# Calculation of density of states near the Fermi level and mean nearest-neighbour distance for films that contain ruthenium

For 9 films that contain ruthenium, the density of states near the Fermi level and mean nearest-neighbour distance were calculated with PBE using the unnamed plane-wave code, and the values are given below.

| crystal | crystal structure | film | DOS within 0.2 eV of the Fermi level (states/eV per atom) | mean nearest-neighbour distance (Å) |
|---|---|---|---|---|
| IrRu2(001) | C2/m | 6.2 Å | 1.42 | 2.62 |
| Al3Ni2Pt2Ru3(11-20) | – | 8 Å, Ru at the surface | 0.77 | 2.43 |
| Zr3RuW2Si3(010) | – | 12 Å, Si at the surface | 0.77 | 2.60 |
| Ti2Al3Ru5(110) | – | 11 Å, Ti at the surface | 0.71 | 2.58 |
| CoNiRuGe6(11-20) | P3m1 | 4.1 Å | 0.61 | 2.41 |
| Al4CuRu(100) | P4/nmm | 10.3 Å | 0.46 | 2.49 |
| Ni2RuSi6(001) | Immm | 11.7 Å | 0.42 | 2.37 |
| NiRu2Si6(100) | Immm | 7.7 Å | 0.41 | 2.34 |
| LuRuB4(010) | Pbam | 17.1 Å | 0.25 | 1.96 |

Of all entries, IrRu2(001) has the highest density of states near the Fermi level, at 1.42 states/eV per atom, while LuRuB4(010) has the lowest, at 0.25 states/eV per atom. A tendency is seen for the density of states near the Fermi level to rise with the mean nearest-neighbour distance: a larger mean nearest-neighbour distance mostly goes with a higher density of states near the Fermi level. An exception is found in Ti2Al3Ru5(110) and Al3Ni2Pt2Ru3(11-20): the mean nearest-neighbour distance of Ti2Al3Ru5(110) is larger (2.58 Å against 2.43 Å), yet its density of states near the Fermi level is lower (0.71 states/eV per atom against 0.77 states/eV per atom). A clear difference in density of states near the Fermi level is found between IrRu2(001) (1.42 states/eV per atom) and Zr3RuW2Si3(010) (0.77 states/eV per atom), despite a nearly identical mean nearest-neighbour distance of 2.62 Å and 2.60 Å.